Indium vacancies: defect formation energy, outward shift of the neighbours and maximum shift of a host atom

Calculated defect formation energy, outward shift of the neighbours and maximum shift of a host atom of 13 indium vacancies are given below. Method: SevenNet-l3i5. Program: SevenNet.

```
crystal          crystal structure                                      defect  defect formation energy (eV)  mean outward shift of neighbours (Å)  max. shift of a host atom (Å)
Sc3Al3GaIn4BN12                 P3  In vacancy (site 3 of 4), cell of 23 atoms                           5.6                                  0.01                           0.08
Ga3In5N8                       P-4  In vacancy (site 4 of 4), cell of 31 atoms                           5.9                                  0.11                           0.13
ScInN2                        R-3m                In vacancy, cell of 27 atoms                           1.9                                  0.15                           0.15
GaInN2                         R3m                In vacancy, cell of 27 atoms                           6.0                                  0.05                           0.20
GaIn3N4                       P3m1  In vacancy (site 1 of 3), cell of 31 atoms                           6.1                                  0.15                           0.25
AlIn2N3                       P3m1  In vacancy (site 3 of 4), cell of 35 atoms                           6.2                                  0.15                           0.26
InAgO2                        R-3m                In vacancy, cell of 27 atoms                           6.2                                  0.26                           0.26
Sc2AlInO6                       R3                In vacancy, cell of 39 atoms                           6.2                                  0.13                           0.26
Ga2InN3                       P3m1  In vacancy (site 2 of 2), cell of 35 atoms                           5.2                                  0.05                           0.27
Ba2In2O5                      Ima2  In vacancy (6-fold site), cell of 35 atoms                           6.4                                  0.18                           0.36
GaIn2Sb3                      P3m1  In vacancy (site 1 of 2), cell of 23 atoms                           1.2                                 −0.34                           0.38
GaInTe2                       P2/m  In vacancy (site 2 of 2), cell of 23 atoms                           0.7                                  0.05                           0.66
In4SbP3                      P-43m                In vacancy, cell of 31 atoms                           1.9                                 −0.63                           1.99
```

- Crystals with a larger outward shift of the neighbours mostly have a higher defect formation energy as well.
- Compare the In vacancy in ScInN2 and the In vacancy in GaInN2: outward shift of the neighbours 0.15 Å against 0.05 Å, defect formation energy 1.9 eV against 6.0 eV. Here the larger outward shift of the neighbours comes with a defect formation energy that is lower.
- Mean defect formation energy: 6.3 eV for the 3 crystals that contain oxygen, 4.1 eV for the rest.

The energies given are for neutral defects, with the pure elements as the source and sink of exchanged atoms.